### A look at band gaps in crystals of space group P3m1

For 9 crystals of space group P3m1, we calculated the band gaps. The calculations used PBEsol and were carried out in GPAW with local orbitals. The mean atomic mass comes from the formula alone, not from the calculations.

| crystal | band gap (eV) | mean atomic mass (u) |
|---|---|---|
| GaCuS2 | 0.0 | 49.3 |
| NbSi7Ge4C4 | 0.0 | 39.3 |
| Cu2IF | 0.0 | 68.2 |
| ZnCdHgTe3 | 0.2 | 126.9 |
| Cu2ICl | 0.3 | 72.4 |
| Cu2IBr | 0.3 | 83.5 |
| NaAsTeSe | 0.6 | 76.1 |
| GaAlAs2 | 0.7 | 61.6 |
| TiSi2C3 | 1.2 | 23.3 |

Sorting the crystals by band gap does not sort them by mean atomic mass in any recognisable way.